# A table of crystals of four elements with their maximum zone-centre phonon frequency without LO shift, formation energy and minimum optical phonon frequency

In this exercise we look at 8 crystals of four elements. For each one, the maximum zone-centre phonon frequency without LO shift, formation energy and minimum optical phonon frequency were calculated with PBEsol, using VASP.

\begin{tabular}{lrrr}
\hline
crystal & max. phonon at Γ, no LO shift (cm⁻¹) & formation energy (eV/atom) & min. optical phonon at Γ (cm⁻¹) \\
\hline
Cs2YAsSe (P-6m2) & 223.2 & -0.663 & -51.7 \\
BaCaZr2O6 (Fm-3m) & 835.0 & -3.306 & -193.4 \\
ScAlCO (P6\_3mc) & 805.7 & -1.782 & 121.6 \\
NaTi2BiO6 (P4mm) & 790.0 & -2.522 & 67.3 \\
Mg2ZnCdSe4 (P4mm) & 244.7 & -0.824 & -61.7 \\
Mg2ZnCdSe4 (R-3m) & 304.5 & -0.825 & 42.0 \\
Sr3ZrTi2O9 (P4/mmm) & 783.2 & -3.287 & -187.3 \\
Sr2SnPbO6 (I4/m) & 681.0 & -2.065 & -109.2 \\
\hline
\end{tabular}

- In most rows, the maximum zone-centre phonon frequency without LO shift is lower when the formation energy is higher. This is a tendency rather than a strict rule.
- Compare ScAlCO and Sr3ZrTi2O9. ScAlCO has the higher formation energy, -1.782 eV/atom against -3.287 eV/atom. But its maximum zone-centre phonon frequency without LO shift, 805.7 cm⁻¹, is higher than the 783.2 cm⁻¹ of Sr3ZrTi2O9.
- Of all the crystals listed, Cs2YAsSe has the highest formation energy, -0.663 eV/atom, while BaCaZr2O6 has the lowest, -3.306 eV/atom.
- If we pick out the 3 crystals that contain selenium, their mean formation energy is -0.771 eV/atom, compared with -2.592 eV/atom for the remaining ones.

Before going on, check the phonon frequencies for negative values. A negative value here means the frequency is imaginary, and that in turn means the structure is not stable in this form.